Crystals of space group Pm that contain selenium: lattice parameter b and lattice parameter a

The lattice parameter b and lattice parameter a of 9 crystals of space group Pm that contain selenium were obtained from PBE+D3(BJ) calculations run in GPAW, and the results are tabulated here.

```
crystal       b (Å)   a (Å)
GaInSe2        3.90  6.7600
Al6Ga2Te3Se5   3.87  6.6995
ZrSn3Se5S3     3.74  6.5510
HfSn3Se5S3     3.74  6.5393
Hf4TeSe6S      3.72  6.4309
ZrHfSe3S       3.70  5.9945
HfTiSe2S2      3.55  5.8181
ZrTiSeS5       3.52  4.9821
V2W2Se5S3      3.23  5.5999
```

Crystals with a larger lattice parameter a mostly had a larger lattice parameter b as well. The tendency did not hold for V2W2Se5S3 and ZrTiSeS5. V2W2Se5S3 had a lattice parameter a of 5.5999 Å and a lattice parameter b of 3.23 Å, while ZrTiSeS5 had 4.9821 Å and 3.52 Å, so the larger lattice parameter a came with the smaller lattice parameter b. No crystal in the table had a lattice parameter b above that of GaInSe2, which was 3.90 Å, or below that of V2W2Se5S3, which was 3.23 Å.